**Computed density of states near the Fermi level and work function for films that contain carbon**

The table below lists the density of states near the Fermi level and work function of 10 films that contain carbon, all calculated with PW91 in SIESTA. The calculations start from structures that had already been relaxed with PBEsol.

| crystal | crystal structure | film | DOS within 0.2 eV of the Fermi level (states/eV per atom) | work function (eV) |
|---|---|---|---|---|
| Si3C(100) | Pmn2_1 | 8.4 Å | 0.2 | 4.71 |
| Ta2NbC3(100) | C2/m | 13.3 Å | 0.2 | 3.40 |
| TaCrC2(10-10) | R-3m | 4.4 Å | 0.4 | 3.89 |
| Ti2CN(10-10) | R-3m | 4.3 Å | 0.5 | 3.65 |
| HfWC(11-20) | P3m1 | 4.6 Å | 0.6 | 3.12 |
| ZrHfC2(11-20) | P-6m2 | 6.7 Å | 0.6 | 3.05 |
| Ta2CN(100) | Imm2 | 6.0 Å | 0.6 | 3.93 |
| Sc3CoC4(100) | Immm | 3.4 Å | 0.8 | 2.03 |
| ZrTiC(11-20) | R3m | 6.4 Å | 1.0 | 2.45 |
| ZrTi2C(11-20) | P6_3/mmc | 4.5 Å | 1.1 | 2.78 |

The work function and the density of states near the Fermi level tend to move in opposite directions: where the work function is larger, the density of states near the Fermi level is mostly lower. This is not without exceptions. Ta2CN(100), whose work function of 3.93 eV is larger than that of Ta2NbC3(100) (3.40 eV), has a density of states near the Fermi level of 0.6 states/eV per atom, which is higher than the 0.2 states/eV per atom of Ta2NbC3(100). The work function is largest for Si3C(100), at 4.71 eV, and smallest for Sc3CoC4(100), at 2.03 eV.